For 11 crystals that contain phosphorus, the Young's modulus, elastic constant C11 and bulk modulus given below were obtained from PBEsol calculations performed with VASP 6.6.1. The present calculations give no indication of whether every crystal considered can be synthesised. Some exist only as hypothetical structures.

```
crystal            Young's modulus (GPa)  C11 (GPa)  bulk modulus (GPa)
Lu2AsPO8 (I-4m2)                   184.1        282              156.74
Zr4AuP (P4/mcc)                    163.3        213              139.80
AlGa2P2N (I-4m2)                   143.3        195              105.08
InB2SbP2 (P3m1)                    118.7        135               90.46
BaPd2GeP (P4mm)                    114.8        151               88.04
AlIn2P2N (P3m1)                     95.8        139               86.23
Ga2CuPSe2 (I-4m2)                   93.2        131               75.43
Ga3In2As2P3 (R3m)                   97.3        125               69.52
AlGa2Sb2P (I-4m2)                   86.3        112               60.07
La3AlP (Pm-3m)                      72.4        139               51.99
Na3PSe4 (I-43m)                     20.4         41               23.78
```

In general, a higher Young's modulus is accompanied by a higher bulk modulus. One departure from the trend involves Ga3In2As2P3 and AlIn2P2N: Ga3In2As2P3 has the higher Young's modulus of the two (97.3 GPa versus 95.8 GPa) but the lower bulk modulus (69.52 GPa versus 86.23 GPa). Of all entries, Lu2AsPO8 shows the highest bulk modulus, 156.74 GPa, and Na3PSe4 the lowest, 23.78 GPa.